The table below lists the Fermi velocity and density of states near the Fermi level of 7 crystals that contain tellurium, as calculated with PBE in GPAW. The calculations use structures that had previously been relaxed with PBE+D3(BJ).

| crystal | structure | mean Fermi velocity (×10⁵ m/s) | DOS within 0.2 eV of the Fermi level (states/eV per atom) |
|---|---|---|---|
| NbTeS | R3m | 2.2 | 0.966 |
| ReTeS | R3m | 3.2 | 0.748 |
| FeTe | P4/nmm | 3.1 | 0.686 |
| Pt2TeS | R3m | 6.6 | 0.529 |
| NiTe2 | CdI2 type | 6.1 | 0.527 |
| SnTeSe | P3m1 | 7.2 | 0.516 |
| HfTeSe | P3m1 | 4.2 | 0.219 |

The density of states near the Fermi level and the Fermi velocity tend to move in opposite directions: where the density of states near the Fermi level is higher, the Fermi velocity is usually lower. Compare Pt2TeS with HfTeSe. The density of states near the Fermi level is higher for Pt2TeS (0.529 states/eV per atom, against 0.219 states/eV per atom), while the Fermi velocity of Pt2TeS is higher (6.6 ×10⁵ m/s, against 4.2 ×10⁵ m/s). Of the crystals in the table, 3 contain sulfur. Their mean density of states near the Fermi level is 0.748 states/eV per atom, and that of the others 0.487 states/eV per atom.